For 10 films that contain ruthenium I calculated the surface energy, density of states near the Fermi level, mean nearest-neighbour distance and work function with PBEsol, using Quantum ESPRESSO 7.5, and collected the results below.

| crystal | crystal structure | film | surface energy (J/m²) | DOS within 0.2 eV of the Fermi level (states/eV per atom) | mean nearest-neighbour distance (Å) | work function (eV) |
|---|---|---|---|---|---|---|
| BaRu2P2(101) | I4/mmm | 11.4 Å | 1.6 | 0.5 | 2.497 | 4.314 |
| BaSrRuO4(100) | I4mm | 7.8 Å | 1.0 | 0.6 | 2.141 | 2.856 |
| RhRu2(001) | C2/m | 6.1 Å | 2.8 | 1.4 | 2.591 | 5.021 |
| RuO2(001) | rutile | 4.6 Å | 2.3 | 0.7 | 1.864 | 4.448 |
| RuGeO4(010) | Cmmm | 12.7 Å | 1.4 | 0.5 | 1.885 | 6.224 |
| ZnRu2Ge(110) | P4/mmm | 6.3 Å | 1.9 | 1.2 | 2.525 | 4.793 |
| CoNiRu(010) | Imm2 | 5.3 Å | 3.2 | 1.8 | 2.438 | 5.074 |
| TiTaRu2(100) | Pmma | 6.6 Å | 2.6 | 0.8 | 2.609 | 4.686 |
| Ru2Si(001) | Pnma | 3.7 Å | 2.8 | 0.8 | 2.385 | 4.565 |
| Al6CuRu2(100) | C2/m | 8.4 Å | 1.7 | 0.4 | 2.554 | 3.891 |

As a rule, though with exceptions, the surface energy is higher where the density of states near the Fermi level is higher. This does not hold for BaSrRuO4(100) and Al6CuRu2(100), though: the density of states near the Fermi level of BaSrRuO4(100) is higher (0.6 states/eV per atom compared with 0.4 states/eV per atom), yet its surface energy is lower than that of Al6CuRu2(100) (1.0 J/m² compared with 1.7 J/m²). Of all the crystals here, Al6CuRu2(100) has the lowest density of states near the Fermi level, 0.4 states/eV per atom, and CoNiRu(010) the highest, 1.8 states/eV per atom.